### The Young's modulus, Poisson's ratio and band gap of crystals that contain oxygen as calculated

The Young's modulus, Poisson's ratio and band gap shown in the table for 8 crystals that contain oxygen are not measured but computed, using r2SCAN as implemented in the unnamed code.

| crystal | structure | Young's modulus (GPa) | Poisson's ratio | band gap (eV) |
|---|---|---|---|---|
| Mg2TaO3 | P-3m1 | 311 | 0.2534 | 0.00 |
| MgZnO2 | P4/mmm | 259 | 0.2591 | 2.34 |
| AlGaO3 | R32 | 330 | 0.2766 | 4.96 |
| Ti3GeO8 | C2/m | 320 | 0.2768 | 1.86 |
| HfGeO4 | P2_1/c | 306 | 0.2806 | 3.33 |
| ZnSnO3 | C2/m | 136 | 0.3374 | 1.50 |
| RbCOF3 | P2_1/c | 17 | 0.3517 | 7.17 |
| KNa2AgO2 | I4mm | 22 | 0.4130 | 2.19 |

A general trend links the two properties, in that a higher Young's modulus usually comes with a lower Poisson's ratio. AlGaO3 and Mg2TaO3 run against this tendency. AlGaO3 has the higher Young's modulus (330 GPa against 311 GPa), while its Poisson's ratio of 0.2766 is higher than the 0.2534 of Mg2TaO3. The Poisson's ratio ranges from 0.2534 for Mg2TaO3 up to 0.4130 for KNa2AgO2, so these two crystals mark the lowest and the highest Poisson's ratio in the table.